**Calculated volume per atom, longitudinal speed of sound and estimated Vickers hardness for crystals that contain boron**

This memo covers 10 crystals that contain boron. For each one the table gives volume per atom, longitudinal speed of sound and estimated Vickers hardness, as calculated with PBEsol in VASP 6.6.1.

| crystal | structure | volume per atom (Å³) | longitudinal speed of sound (km/s) | estimated Vickers hardness (GPa) |
|---|---|---|---|---|
| In2BAs2P | I-4m2 | 21.9 | 4.756 | 5 |
| GaInBAs3 | Imm2 | 21.0 | 4.853 | 6 |
| InBP2 | R3m | 17.9 | 5.730 | 6 |
| Al3B2As3P2 | Imm2 | 18.0 | 6.919 | 9 |
| Al2Ga2B3As7 | I-4m2 | 18.6 | 5.943 | 9 |
| AlGa2BP2N2 | Pm | 13.4 | 7.618 | 12 |
| B6Sb5P | P31m | 16.6 | 6.452 | 15 |
| B4SbAs3 | P-43m | 14.7 | 7.120 | 17 |
| B6SbAsP4 | C222 | 12.8 | 8.954 | 21 |
| AlB3N4 | Amm2 | 7.0 | 13.188 | 32 |

Sorting by estimated Vickers hardness mostly sorts by longitudinal speed of sound as well: crystals with a higher estimated Vickers hardness generally show a higher longitudinal speed of sound. The trend breaks for B6Sb5P and Al3B2As3P2. With 15 GPa against 9 GPa, the estimated Vickers hardness of B6Sb5P is higher, while its longitudinal speed of sound of 6.452 km/s is lower than the 6.919 km/s of Al3B2As3P2. For estimated Vickers hardness, the range runs from 5 GPa for In2BAs2P up to 32 GPa for AlB3N4. Averaged over the 3 crystals that contain indium, the estimated Vickers hardness is 6 GPa. The others average 16 GPa.